## Crystals of four elements: density, mean nearest-neighbour distance and formation energy

This log entry collects the density, mean nearest-neighbour distance and formation energy of 11 crystals of four elements, calculated at the PBEsol level in VASP 6.6.1. The column for mean atomic mass is fixed by each formula and was not calculated.

```
crystal               density (g/cm³)  mean nearest-neighbour distance (Å)  mean atomic mass (u)  formation energy (eV/atom)
BaSr2Pt3Sb3 (R32)                 8.6                                2.892                   140                       -0.92
HgPb5Se2S4 (P-6m2)                6.7                                2.821                   127                       -0.35
YInTeSe (R3m)                     5.8                                3.009                   103                       -1.12
NiPd3Ir2Si3 (Pm)                 11.7                                2.364                    94                       -0.62
In4CdAs4S (R3m)                   5.4                                2.593                    90                       -0.27
Ba2MnHgO4 (P4/mmm)                6.8                                2.243                    74                       -2.03
K4I2BrCl (I4/mmm)                 3.2                                3.520                    66                       -1.69
Sr2Zn3As2O2 (I4/mmm)              5.9                                2.386                    61                       -1.34
ZrGe2SnO8 (C222)                  5.4                                1.928                    40                       -2.09
AlGaCu2O4 (P312)                  5.7                                1.875                    36                       -1.78
Cr4AlGaB4 (Cmmm)                  6.2                                2.008                    35                       -0.44
```

Range of mean nearest-neighbour distance: from 1.875 Å for AlGaCu2O4 up to 3.520 Å for K4I2BrCl. Set side by side, mean nearest-neighbour distance and mean atomic mass mostly move in the same direction, a larger mean nearest-neighbour distance going with a higher mean atomic mass. An exception is K4I2BrCl against HgPb5Se2S4. Its mean nearest-neighbour distance is larger (3.520 Å against 2.821 Å), yet its mean atomic mass is lower (66 u against 127 u). A further pair goes against the trend as well. Compared with Ba2MnHgO4, Sr2Zn3As2O2 has the larger mean nearest-neighbour distance, 2.386 Å against 2.243 Å, but its mean atomic mass, at 61 u, is lower than the 74 u of Ba2MnHgO4.

Calculations of this type leave open whether all these crystals can be made, and a number of them exist only on paper.